### Formation energies of crystals of space group P2_1/m that contain antimony: calculated values

Please find below the formation energies of 12 crystals of space group P2_1/m that contain antimony, which I calculated with PBE in VASP 6.6.1. The column for mean atomic mass requires no calculation, since it follows from the formula.

| crystal | mean atomic mass (u) | formation energy (eV/atom) |
|---|---|---|
| Mn2Cu2SbAs | 72.3 | 0.05 |
| KNaMnSb | 59.7 | -0.06 |
| Re2SbS2 | 111.7 | -0.11 |
| InAu2Sb | 157.6 | -0.12 |
| Sb2Te2S | 106.2 | -0.13 |
| Sb2Te2Se | 115.5 | -0.16 |
| Na7Mn2Sb5 | 62.8 | -0.26 |
| Cu2BiSbS4 | 73.3 | -0.26 |
| Cs6MnSb3 | 121.8 | -0.31 |
| CaSb2 | 94.5 | -0.61 |
| BaSb2 | 127.0 | -0.72 |
| LaSbO3 | 61.7 | -2.40 |

There is no evident connection between the mean atomic mass and the formation energy among these crystals. Na7Mn2Sb5 and LaSbO3 have nearly the same mean atomic mass (62.8 u and 61.7 u) but clearly different values of formation energy (-0.26 eV/atom and -2.40 eV/atom).